# Calculated values of maximum shift of a host atom and gap between filled and empty levels across point defects in crystals that contain aluminium

The table below lists the calculated maximum shift of a host atom and gap between filled and empty levels of 12 point defects in crystals that contain aluminium. All values were obtained with r2SCAN in VASP.

| crystal | crystal structure | defect | max. shift of a host atom (Å) | gap between filled and empty levels (eV) |
|---|---|---|---|---|
| InAlSb2 | P3m1 | In interstitial, cell of 37 atoms | 0.115 | 0.00 |
| Y3Sc2AlN6 | P3m1 | N vacancy (site 1 of 6), cell of 35 atoms | 0.210 | 0.00 |
| Al4SbP3 | Amm2 | Sb-on-Al antisite (next to 2 P and 2 Sb), cell of 32 atoms | 0.355 | 0.00 |
| AlGa4InP6 | P3m1 | Al-on-P antisite (site 2 of 6), cell of 36 atoms | 0.211 | 0.00 |
| Al3Ga2Sb4P | R3m | Al vacancy (next to 4 Sb), cell of 29 atoms | 0.328 | 0.00 |
| Sr2Al7In | C222 | H interstitial, cell of 31 atoms | 0.226 | 0.00 |
| AlIn5As6 | P3m1 | Al interstitial, cell of 37 atoms | 0.682 | 0.00 |
| AlIn5As2P4 | P3m1 | In interstitial, cell of 37 atoms | 0.315 | 0.00 |
| Al3AsPN | Imm2 | As interstitial, cell of 31 atoms | 1.119 | 0.39 |
| YSc4Al2N7 | Cm | Y-on-Sc antisite (site 2 of 4), cell of 42 atoms | 0.497 | 0.77 |
| Al5As3P2 | R3m | O interstitial, cell of 41 atoms | 0.386 | 1.60 |
| ScAl3N4 | Pm-3m | Al-on-Sc antisite, cell of 32 atoms | 0.083 | 2.99 |

- The largest maximum shift of a host atom in the table belongs to the As interstitial in Al3AsPN (1.119 Å), and the smallest belongs to the Al-on-Sc antisite in ScAl3N4 (0.083 Å).
- Across these crystals, knowing the maximum shift of a host atom says little about the gap between filled and empty levels.
- For the 4 crystals that contain arsenic, the mean maximum shift of a host atom comes to 0.626 Å, against 0.253 Å for all others.